## Elastic constant C12, Poisson's ratio and longitudinal speed of sound of crystals of two elements

I ran PBEsol+D3(BJ) calculations in SIESTA on 14 crystals of two elements to get their elastic constant C12, Poisson's ratio and longitudinal speed of sound. The table gives the results.

```
crystal             C12 (GPa)  Poisson's ratio  longitudinal speed of sound (km/s)
GaN (wurtzite)         125.42            0.268                                 7.2
GaAs (wurtzite)         47.80            0.253                                 4.9
Al2O3 (R-3c)           151.02            0.232                                10.7
GaAs (Pa-3)             45.31            0.246                                 4.8
GeO2 (rutile)          211.78            0.360                                 7.0
InP (wurtzite)          51.51            0.302                                 4.8
SrO (rock salt)         46.58            0.232                                 6.0
HgTe (wurtzite)         49.71            0.404                                 2.9
InSb (zinc blende)      36.89            0.300                                 3.6
CdTe (wurtzite)         41.52            0.383                                 3.2
InAs (wurtzite)         45.97            0.313                                 4.1
GeC (wurtzite)          90.97            0.172                                 7.9
NaCl (rock salt)         9.97            0.254                                 4.8
GaP (wurtzite)          56.36            0.252                                 6.1
```

The highest elastic constant C12 here belongs to GeO2, at 211.78 GPa. At the other end is NaCl, with 9.97 GPa. I see the longitudinal speed of sound and the elastic constant C12 rising together in most cases: a crystal with a higher longitudinal speed of sound usually has a higher elastic constant C12. An exception I find is NaCl, whose longitudinal speed of sound (4.8 km/s) is higher than that of HgTe (2.9 km/s) while its elastic constant C12 (9.97 GPa) is lower than that of HgTe (49.71 GPa). I get a mean elastic constant C12 of 136.46 GPa for the 3 crystals that contain oxygen and 54.68 GPa for the remaining ones.